For 7 crystals with the rock-salt structure I calculated the lattice parameter a and band gap with PBE+D2, using Quantum ESPRESSO, and collected the results below.

```json
[
  {"crystal": "MnS", "a (Å)": 4.9980, "band gap (eV)": 0.0},
  {"crystal": "NiS", "a (Å)": 4.6892, "band gap (eV)": 0.0},
  {"crystal": "CuI", "a (Å)": 5.6311, "band gap (eV)": 0.0},
  {"crystal": "ZrN", "a (Å)": 4.5909, "band gap (eV)": 0.0},
  {"crystal": "CdS", "a (Å)": 5.3835, "band gap (eV)": 0.2},
  {"crystal": "AlN", "a (Å)": 4.0471, "band gap (eV)": 4.5},
  {"crystal": "NaCl", "a (Å)": 5.6575, "band gap (eV)": 5.1}
]
```

I don't see any clear relation between band gap and lattice parameter a in this table. The largest lattice parameter a belongs to NaCl (5.6575 Å), the smallest to AlN (4.0471 Å).